This table holds the minimum direct gap and effective electron mass that I calculated for 10 crystals that contain nitrogen. The calculations were done with PBEsol in SIESTA. Before these calculations, I had relaxed the crystal structures with r2SCAN. Unlike the other values, the mean atomic mass follows from the formula alone.

```
crystal     structure  minimum direct gap (eV)  mean atomic mass (u)  electron mass (mₑ)
YGa4N5           C2/m                    1.561                    44               0.151
Al2Ga3InN6      P-4m2                    1.568                    38               0.202
Y2ScAlN4           Cm                    1.086                    38               0.266
Y2ScGaN4           Cm                    1.228                    44               0.298
Y3AlInN5           Cm                    1.590                    48               0.387
Sc2AlIn3N6         Pm                    1.743                    45               0.395
AgC2N3           Cmcm                    3.203                    29               0.433
Si3Ge2PbN8         Pm                    1.600                    39               0.471
Sc2AlIn2N5       C2/m                    1.586                    42               0.500
HfNbNO3          P2_1                    2.492                    56               1.810
```

The minimum direct gap and the effective electron mass tend to rise together: a larger minimum direct gap usually comes with a larger effective electron mass. Sc2AlIn3N6 and Sc2AlIn2N5 are an exception. Sc2AlIn3N6 has the larger minimum direct gap (1.743 eV against 1.586 eV). Yet its effective electron mass is smaller, at 0.395 mₑ against 0.500 mₑ.

Comparing YGa4N5 with Y2ScAlN4 gives another exception. YGa4N5 has the larger minimum direct gap, 1.561 eV compared with 1.086 eV. Its effective electron mass, however, is smaller, with 0.151 mₑ for YGa4N5 and 0.266 mₑ for Y2ScAlN4. Of all the crystals, HfNbNO3 has the largest effective electron mass, at 1.810 mₑ, and YGa4N5 has the smallest, at 0.151 mₑ. Some of these crystals exist only on paper, and calculations like these do not show whether they can all be made.